## Films that contain sulfur: ionisation energy, electron affinity and minimum direct gap

Table entries give the ionisation energy, electron affinity and minimum direct gap for 8 films that contain sulfur. These values come from LDA calculations carried out in CP2K 2026.2. Structural relaxation preceded these calculations and was done with HSE06.

```
crystal,crystal structure,film,ionisation energy (eV),electron affinity (eV),minimum direct gap (eV)
AlAgHg2S4(100),I-42m,5.8 Å,6.3,4.41,2.0
Ag2SnSeS2(100),Cmc2_1,6.1 Å,5.9,4.37,1.7
Zn3HgS4(11-20),P3m1,7.7 Å,6.1,4.30,1.8
Cd3Hg2SeS4(100),I-4m2,4.2 Å,5.7,4.20,1.5
Zn2Cd3Te3S2(11-20),R3m,6.4 Å,5.6,4.05,1.6
Bi2SO2(100),Pnnm,7.6 Å,5.3,3.77,1.6
Mg2CdSeS2(010),Cmc2_1,3.6 Å,6.3,3.46,2.9
YS2(010),C2/m,6.4 Å,4.8,3.37,1.5
```

The table shows a tendency for the minimum direct gap to grow as the ionisation energy grows. The tendency does not hold for Cd3Hg2SeS4(100) and Bi2SO2(100). Of the two, Cd3Hg2SeS4(100) has the higher ionisation energy, at 5.7 eV compared with 5.3 eV. Its minimum direct gap, however, is smaller: 1.5 eV compared with 1.6 eV. The 3 crystals that contain mercury have a mean ionisation energy of 6.0 eV. For the others, the mean is 5.6 eV.